**Calculated values of mean nearest-neighbour distance, surface energy and density of states near the Fermi level, films that contain tungsten**

This table collects calculated mean nearest-neighbour distance, surface energy and density of states near the Fermi level for 12 films that contain tungsten. The calculations used PBEsol and were carried out in Quantum ESPRESSO 7.5.

| crystal | crystal structure | film | mean nearest-neighbour distance (Å) | surface energy (J/m²) | DOS within 0.2 eV of the Fermi level (states/eV per atom) |
|---|---|---|---|---|---|
| RuWO5(010) | Amm2 | 9.8 Å | 1.866 | 0.952 | 0.30 |
| HfWO4(101) | P4/mmm | 11.5 Å | 2.062 | 1.043 | 0.57 |
| Nb2RuWN3(100) | Imm2 | 8.4 Å | 2.065 | 1.606 | 0.49 |
| Ta2W2CN3(100) | Imm2 | 5.8 Å | 2.090 | 3.236 | 0.49 |
| WN(11-20) | WC type | 4.3 Å | 2.092 | 2.260 | 0.65 |
| TiNi4W(100) | C2/m | 15.4 Å | 2.508 | 2.908 | 0.83 |
| TiRh2W(110) | P4/mmm | 7.9 Å | 2.557 | 2.843 | 0.98 |
| W2Mo(10-10) | CdI2 type | 7.7 Å | 2.575 | 3.810 | 0.88 |
| W2Mo5(001) | C2/m | 10.3 Å | 2.609 | 3.715 | 0.87 |
| WMo(100) | Cmmm | 11.0 Å | 2.657 | 3.981 | 0.87 |
| Nb2W3(110) | C2/m | 12.8 Å | 2.669 | 3.424 | 0.67 |
| NbWMo2(010) | Cmmm | 6.7 Å | 2.690 | 3.193 | 0.99 |

As a rule, the density of states near the Fermi level rises as the mean nearest-neighbour distance rises, although individual crystals deviate. One exception is Nb2W3(110) compared with TiRh2W(110). Its mean nearest-neighbour distance of 2.669 Å exceeds the 2.557 Å of TiRh2W(110), while its density of states near the Fermi level of 0.67 states/eV per atom is lower than the 0.98 states/eV per atom of TiRh2W(110).